## Crystals of space group P4/mmm compared by basal-plane phonon-limited resistivity at 300 K and basal-plane Drude plasma energy

Using the unnamed code, the basal-plane phonon-limited resistivity at 300 K and basal-plane Drude plasma energy of 12 crystals of space group P4/mmm were calculated with r2SCAN. The results are set out in the table below. The mean atomic mass follows from the formula of each crystal and is not among the calculated results.

| crystal | basal-plane phonon-limited resistivity at 300 K (μΩ cm) | basal-plane Drude plasma energy (eV) | mean atomic mass (u) |
|---|---|---|---|
| Zr2TiAl | 50 | 4.86 | 64 |
| Y3Zn2Ag | 43 | 3.82 | 84 |
| Y3Zn2Pd | 30 | 4.30 | 84 |
| HfTiC2 | 19 | 3.55 | 63 |
| WMoSi4 | 16 | 2.32 | 65 |
| ZrTaAl2 | 14 | 5.36 | 82 |
| Nb3AlCu2 | 14 | 6.11 | 72 |
| In4AgAu | 9 | 7.59 | 127 |
| Al3Co2Ru | 7 | 4.71 | 50 |
| Al2Ru | 7 | 6.97 | 52 |
| WMo3 | 6 | 7.66 | 118 |
| ZnPt | 4 | 6.82 | 130 |

Looking down the column for basal-plane Drude plasma energy, we find the highest value for WMo3 (7.66 eV) and the lowest for WMoSi4 (2.32 eV). There is a tendency for basal-plane Drude plasma energy and basal-plane phonon-limited resistivity at 300 K to run in opposite directions: a higher basal-plane Drude plasma energy generally comes with a lower basal-plane phonon-limited resistivity at 300 K. The tendency has exceptions. One is Zr2TiAl, which has a higher basal-plane Drude plasma energy than WMoSi4 (4.86 eV against 2.32 eV) but a basal-plane phonon-limited resistivity at 300 K of 50 μΩ cm, higher than the 16 μΩ cm of WMoSi4.